The table lists the density and mean nearest-neighbour distance of 11 crystals of space group P-6m2, as calculated with PET-OMAD-S in UPET. The column of mean atomic mass requires no calculation, as it is determined by the formula.

```json
[
  {"crystal": "ZrNbN2", "density (g/cm³)": 7.98, "mean atomic mass (u)": 53.0, "mean nearest-neighbour distance (Å)": 2.21},
  {"crystal": "Ta2NbN3", "density (g/cm³)": 12.91, "mean atomic mass (u)": 82.8, "mean nearest-neighbour distance (Å)": 2.21},
  {"crystal": "Mg2AsBr", "density (g/cm³)": 3.29, "mean atomic mass (u)": 50.9, "mean nearest-neighbour distance (Å)": 2.69},
  {"crystal": "CaHgGeSb2", "density (g/cm³)": 6.31, "mean atomic mass (u)": 111.4, "mean nearest-neighbour distance (Å)": 2.79},
  {"crystal": "Zr4AlIn", "density (g/cm³)": 6.73, "mean atomic mass (u)": 84.4, "mean nearest-neighbour distance (Å)": 2.87},
  {"crystal": "Nb2CN", "density (g/cm³)": 8.01, "mean atomic mass (u)": 53.0, "mean nearest-neighbour distance (Å)": 2.23},
  {"crystal": "GeSn", "density (g/cm³)": 5.57, "mean atomic mass (u)": 95.7, "mean nearest-neighbour distance (Å)": 2.56},
  {"crystal": "LuMg6Hf", "density (g/cm³)": 4.66, "mean atomic mass (u)": 62.4, "mean nearest-neighbour distance (Å)": 3.13},
  {"crystal": "Al3Rh", "density (g/cm³)": 5.02, "mean atomic mass (u)": 46.0, "mean nearest-neighbour distance (Å)": 2.59},
  {"crystal": "W4MoN5", "density (g/cm³)": 14.87, "mean atomic mass (u)": 90.1, "mean nearest-neighbour distance (Å)": 2.17},
  {"crystal": "Sn2SbBr", "density (g/cm³)": 5.91, "mean atomic mass (u)": 109.8, "mean nearest-neighbour distance (Å)": 3.10}
]
```

The table shows a tendency for the mean nearest-neighbour distance to be smaller in crystals whose density is higher. One exception concerns Zr4AlIn and GeSn. The density is higher for Zr4AlIn (6.73 g/cm³) than for GeSn (5.57 g/cm³), while the mean nearest-neighbour distance of Zr4AlIn, at 2.87 Å, is larger than that of GeSn, at 2.56 Å. Similarly, Sn2SbBr and Mg2AsBr do not conform. The density of Sn2SbBr, 5.91 g/cm³, is higher than the 3.29 g/cm³ of Mg2AsBr. Even so, the mean nearest-neighbour distance of Sn2SbBr (3.10 Å) is larger than that of Mg2AsBr (2.69 Å). The mean nearest-neighbour distance ranges from 2.17 Å for W4MoN5 to 3.13 Å for LuMg6Hf.